Computed values: minimum direct gap and mean nearest-neighbour distance of films that contain magnesium

Below are 6 films that contain magnesium. For each, the minimum direct gap and mean nearest-neighbour distance were calculated. The calculations used PBE in VASP.

| crystal | crystal structure | film | minimum direct gap (eV) | mean nearest-neighbour distance (Å) |
|---|---|---|---|---|
| MgZn2CdTe4(010) | Cm | 11.2 Å | 1.64 | 2.689 |
| Mg2PCl(11-20) | P3m1 | 5.9 Å | 1.11 | 2.481 |
| MgCdS2(11-20) | P3m1 | 6.2 Å | 2.56 | 2.437 |
| Mg5Se2S3(11-20) | R3m | 6.2 Å | 2.88 | 2.432 |
| MgZnSeS(11-20) | R3m | 4.0 Å | 2.96 | 2.337 |
| MgSnO3(0001) | R-3 | 19.0 Å | 2.79 | 2.037 |

For MgZn2CdTe4(010), the mean nearest-neighbour distance is 2.689 Å. No other crystal here reaches that. At the other end stands MgSnO3(0001), with 2.037 Å. Crystals with a larger minimum direct gap mostly have a smaller mean nearest-neighbour distance. MgZn2CdTe4(010) and Mg2PCl(11-20) break the tendency. With 1.64 eV, the minimum direct gap of MgZn2CdTe4(010) is larger than the 1.11 eV of Mg2PCl(11-20). Its mean nearest-neighbour distance, 2.689 Å, is larger than the 2.481 Å of Mg2PCl(11-20).